## Table of crystals of space group R3m that contain nitrogen with computed mean nearest-neighbour distance, density and formation energy

Here we have 12 crystals of space group R3m that contain nitrogen. Their mean nearest-neighbour distance, density and formation energy were computed with PET-OMAD-S, using UPET 0.3.1. The mean atomic mass column is not a result of the calculations but follows from the formula. These calculations say nothing about whether every crystal here can actually be made. Some are known only on paper.

```
crystal     mean nearest-neighbour distance (Å)  density (g/cm³)  mean atomic mass (u)  formation energy (eV/atom)
ZrHf2Nb2N5                                 2.22           10.548                  70.4                       -1.64
CaHfPN                                     2.42            6.796                  65.9                       -1.39
HfTiN2                                     2.01            8.074                  63.6                       -1.56
Zr2HfNb2N5                                 2.22            9.165                  61.7                       -1.65
Ga2AsN                                     2.09            5.701                  57.1                       -0.12
CuRh2N2Cl2                                 2.06            6.360                  52.6                        0.10
In3B2N5                                    1.79            6.257                  43.6                        0.11
ZrTiCN                                     2.19            6.268                  41.3                       -1.45
B3Sb2N5                                    1.71            5.842                  34.6                       -0.02
MgGeN2                                     1.88            4.331                  31.2                       -0.49
ZnSiN2                                     1.78            4.818                  30.4                       -0.63
ZrSi2N4                                    1.87            4.717                  29.1                       -1.05
```

Of all entries, CaHfPN has the largest mean nearest-neighbour distance, at 2.42 Å, and B3Sb2N5 the smallest, at 1.71 Å. The mean nearest-neighbour distance and the mean atomic mass move in the same direction for most of these crystals, with a larger mean nearest-neighbour distance generally meaning a higher mean atomic mass. Look at ZrTiCN and HfTiN2 to see that the rule is not strict: ZrTiCN has a larger mean nearest-neighbour distance (2.19 Å against 2.01 Å), but a lower mean atomic mass (41.3 u against 63.6 u).